For 9 crystals that contain fluorine, the effective electron mass and band gap were calculated with r2SCAN using VASP, and the results are given below. These calculations start from structures relaxed with another method, PBEsol. The column for mean atomic mass is derived from the formula alone.

```
crystal           mean atomic mass (u)  electron mass (mₑ)  band gap (eV)
KAsF4 (Pmn2_1)                   31.67                1.62           5.16
Rb4ClF3 (Pm-3m)                  54.29                0.48           5.89
AgBiF4 (Pmn2_1)                  65.47                0.61           2.51
Ca4Cl5F3 (P-43m)                 32.88                1.31           5.77
AgAsF4 (Pmn2_1)                  43.13                0.78           2.51
Sc2CF2 (P-3m1)                   27.98                0.65           1.26
NaAsF4 (Pmn2_1)                  28.98                1.16           4.33
CsNaGeF6 (F-43m)                 38.06                0.66           6.80
BaCdSbF (P4/nmm)                 97.62                0.20           0.55
```

The largest effective electron mass in the table belongs to KAsF4 (1.62 mₑ), the smallest to BaCdSbF (0.20 mₑ). In this table, the mean atomic mass tends to fall as the effective electron mass rises. The tendency does not hold for Ca4Cl5F3 and Sc2CF2. With 1.31 mₑ against 0.65 mₑ, Ca4Cl5F3 leads in effective electron mass, while its mean atomic mass of 32.88 u is higher than the 27.98 u of Sc2CF2. Averaged over the 3 crystals that contain arsenic, the effective electron mass is 1.19 mₑ, compared with 0.65 mₑ for the rest.